Table of work function, mean nearest-neighbour distance and density of states near the Fermi level for films that contain copper

This table collects our PBE results for the work function, mean nearest-neighbour distance and density of states near the Fermi level of 20 films that contain copper. We run all calculations in VASP 6.6.1.

```
crystal          crystal structure                     film  work function (eV)  mean nearest-neighbour distance (Å)  DOS within 0.2 eV of the Fermi level (states/eV per atom)
Ni2CuPt(110)                     –   8 Å, Cu at the surface                 4.6                                2.508                                                       1.49
Al2CuAg2(010)                 Immm                    3.9 Å                 4.1                                2.614                                                       0.54
FeCuSe2(11-20)                P3m1                    5.9 Å                 5.3                                2.333                                                       0.49
CuAuSnSb(10-10)                  –   8 Å, Sb at the surface                 4.9                                2.657                                                       0.40
LaCuSbO(100)                P4/nmm                    6.1 Å                 2.4                                2.415                                                       0.11
InCuTe2(010)                  C2/m                    6.2 Å                 4.5                                2.739                                                       0.80
CuAuSnBi(11-20)               P3m1                    6.7 Å                 4.4                                2.706                                                       0.53
InNi3CuSn(001)                   –  13 Å, In at the surface                 4.2                                2.537                                                       0.68
Cu2Pt(110)                    Immm                   10.9 Å                 5.1                                2.638                                                       0.42
Co3Cu(111)              Cu3Au type                    4.1 Å                 5.0                                2.400                                                       0.89
Al3Ni2Cu2(001)                C2/m                   11.7 Å                 4.4                                2.444                                                       0.42
VAlCoCu(110)                  P4mm                    7.8 Å                 4.6                                2.396                                                       0.83
ZnAl4Cu(100)                  I422                    6.2 Å                 4.3                                2.525                                                       0.27
AlNiCu3(001)                     –  11 Å, Al at the surface                 4.4                                2.513                                                       0.44
AlCu(110)                   P4/mmm                   10.3 Å                 4.5                                2.597                                                       0.37
Hf4CuAu(100)                  C2/m                    5.7 Å                 3.8                                2.794                                                       2.23
ZnCuSn(110)                   Fmmm                    6.8 Å                 3.9                                2.584                                                       0.26
ScCu(110)                CsCl type                   18.5 Å                 3.5                                2.743                                                       0.83
CuSe2(110)                    Pa-3                    8.7 Å                 5.2                                2.412                                                       0.52
CoCuSi2(100)                Pmn2_1                   12.0 Å                 4.7                                2.274                                                       0.47
```

The density of states near the Fermi level is highest for Hf4CuAu(100), at 2.23 states/eV per atom, and lowest for LaCuSbO(100), at 0.11 states/eV per atom. No clear tendency connects mean nearest-neighbour distance and density of states near the Fermi level in the table.

A close match in mean nearest-neighbour distance (2.508 Å for Ni2CuPt(110), 2.525 Å for ZnAl4Cu(100)) does not carry over to the density of states near the Fermi level, which is 1.49 states/eV per atom for Ni2CuPt(110) and 0.27 states/eV per atom for ZnAl4Cu(100). The mean density of states near the Fermi level comes to 1.05 states/eV per atom for the 3 crystals that contain gold and to 0.58 states/eV per atom for the others.